Density of states near the Fermi level, work function and mean nearest-neighbour distance for a set of films with (111) faces

Below are 12 films with (111) faces. Their density of states near the Fermi level, work function and mean nearest-neighbour distance come from PBEsol calculations run in VASP.

\begin{tabular}{lrrrrr}
\hline
crystal & crystal structure & film & DOS within 0.2 eV of the Fermi level (states/eV per atom) & work function (eV) & mean nearest-neighbour distance (Å) \\
\hline
Au(111) & bcc & 9.4 Å & 0.348 & 5.071 & 2.713 \\
Al3Ag(111) & Cu3Au type & 7.0 Å & 0.376 & 4.188 & 2.845 \\
HfAl3(111) & Cu3Au type & 16.4 Å & 0.392 & 4.428 & 2.825 \\
AgPd(111) & – & 9 Å, Pd at the surface & 0.542 & 5.258 & 2.758 \\
LaTl3(111) & Cu3Au type & 11.1 Å & 0.712 & 3.520 & 3.320 \\
InPt3(111) & Cu3Au type & 11.5 Å & 0.873 & 4.969 & 2.782 \\
W(111) & – & 7 Å, W at the surface & 0.917 & 4.354 & 2.587 \\
Cr(111) & – & 7 Å, Cr at the surface & 0.942 & 4.279 & 2.287 \\
HfVIr6(111) & – & 9 Å, V at the surface & 1.148 & 5.189 & 2.604 \\
Mo(111) & bcc & 5.4 Å & 1.265 & 4.101 & 2.509 \\
Pt2Ru(111) & – & 14 Å, Ru at the surface & 1.490 & 5.379 & 2.680 \\
Ru3Sb(111) & Cu3Au type & 4.5 Å & 1.617 & 4.470 & 2.600 \\
\hline
\end{tabular}

In most cases a crystal whose density of states near the Fermi level is higher than another's has a mean nearest-neighbour distance that is smaller. One case against the tendency: LaTl3(111) has a density of states near the Fermi level of 0.712 states/eV per atom and Au(111) one of 0.348 states/eV per atom, but the mean nearest-neighbour distance of LaTl3(111) (3.320 Å) is larger than that of Au(111) (2.713 Å). The mean nearest-neighbour distance ranges from 2.287 Å for Cr(111) up to 3.320 Å for LaTl3(111).